### Calculated formation energy and mean nearest-neighbour distance of crystals of space group Imm2

Calculations with PBE in VASP were carried out for 9 crystals of space group Imm2. The resulting formation energy and mean nearest-neighbour distance are summarized in the table. The mean atomic mass is not a result of the calculations but follows directly from the chemical formula.

| crystal | mean atomic mass (u) | formation energy (eV/atom) | mean nearest-neighbour distance (Å) |
|---|---|---|---|
| MgAg3 | 86.98 | −0.127 | 2.907 |
| AlGa2Sb2P | 73.49 | −0.221 | 2.559 |
| Ga7Sb4P3 | 76.29 | −0.205 | 2.536 |
| Al2GaAsP2 | 43.43 | −0.517 | 2.399 |
| AlB4Sb3As2 | 58.53 | 0.252 | 2.205 |
| TaNb2CN2 | 67.80 | −0.896 | 2.176 |
| Zn3Ge3As4F4 | 56.41 | −0.711 | 2.169 |
| LiAuPdO2 | 68.47 | −0.612 | 2.076 |
| Hf3Ti3N8 | 56.51 | −1.476 | 2.002 |

The largest mean nearest-neighbour distance in the table is found for MgAg3 (2.907 Å), and the smallest mean nearest-neighbour distance for Hf3Ti3N8 (2.002 Å). A broad positive relation between mean nearest-neighbour distance and formation energy is seen: the crystals with a larger mean nearest-neighbour distance mostly show a higher formation energy. The tendency does not hold for AlGa2Sb2P and AlB4Sb3As2. With a mean nearest-neighbour distance of 2.559 Å, AlGa2Sb2P exceeds AlB4Sb3As2 (2.205 Å), but its formation energy, −0.221 eV/atom, is lower than that of AlB4Sb3As2, 0.252 eV/atom. For AlB4Sb3As2 and Zn3Ge3As4F4, the mean nearest-neighbour distance is almost identical (2.205 Å against 2.169 Å), whereas the formation energy differs clearly (0.252 eV/atom against −0.711 eV/atom). Whether all of these crystals can be made is not shown by calculations of this kind, and several exist only on paper.